Elastic constant C12, Poisson's ratio and longitudinal speed of sound of crystals that contain platinum, calculated values

The following table reports calculated elastic constant C12, Poisson's ratio and longitudinal speed of sound for 7 crystals that contain platinum. The calculations were made with EAM, and LAMMPS 22 Jul 2025 was used throughout.

\begin{tabular}{lrrrr}
\hline
crystal & structure & C12 (GPa) & Poisson's ratio & longitudinal speed of sound (km/s) \\
\hline
AlCuPt6 & P4/mmm & 223 & 0.38 & 4.4 \\
Pd3Pt & Cu3Au type & 215 & 0.38 & 4.7 \\
CoPt & NiAs type & 209 & 0.37 & 4.4 \\
FeNiPt2 & P4/mmm & 185 & 0.38 & 4.2 \\
Co6PdPt & P4/mmm & 167 & 0.36 & 4.8 \\
AlNi6Pt & P4/mmm & 142 & 0.34 & 4.8 \\
Cu5Pt & P-3m1 & 112 & 0.36 & 4.1 \\
\hline
\end{tabular}

The highest elastic constant C12 in the table belongs to AlCuPt6 (223 GPa). The lowest is that of Cu5Pt (112 GPa). As a rule, the elastic constant C12 and the Poisson's ratio rise together in this table, although individual crystals may depart from this. Compare CoPt and FeNiPt2: the elastic constant C12 is higher for CoPt (209 GPa against 185 GPa), whereas the Poisson's ratio of CoPt is lower (0.37 against 0.38). This does not follow the tendency.